**A table of density of states near the Fermi level and work function for films with (010) faces**

Below are 13 films with (010) faces with their density of states near the Fermi level and work function, each calculated with RPBE using GPAW 26.7.0. All calculations start from structures relaxed with PBEsol.

```
crystal       crystal structure                    film  DOS within 0.2 eV of the Fermi level (states/eV per atom)  work function (eV)
MgSi(010)                   P-1                   5.8 Å                                                       0.29                 3.2
ZrTiSi4(010)               Amm2                   5.4 Å                                                       0.75                 4.3
WMo(010)                   Cmmm                   4.4 Å                                                       1.04                 4.3
WMo2Si6(010)               Immm                   7.8 Å                                                       0.51                 4.4
WMoSi4(010)                Cmmm                  15.6 Å                                                       0.29                 4.4
TiWSi4(010)                Amm2                   8.4 Å                                                       0.59                 4.5
Nb2AsP(010)                Imm2                   6.8 Å                                                       0.56                 4.5
TiSi2(010)                 Fddd                  10.2 Å                                                       0.53                 4.5
InPt4Sb(010)               C2/m                   5.9 Å                                                       0.63                 4.6
PdPtSi2(010)             Pmn2_1                  16.7 Å                                                       0.37                 4.8
CoB(010)                      –  11 Å, B at the surface                                                       0.53                 4.9
LiB2C4(010)                Amm2                   3.9 Å                                                       0.49                 5.1
TiIrO4(010)                Cmmm                  12.9 Å                                                       0.46                 5.8
```

In this table there is no clear relation between the density of states near the Fermi level and the work function.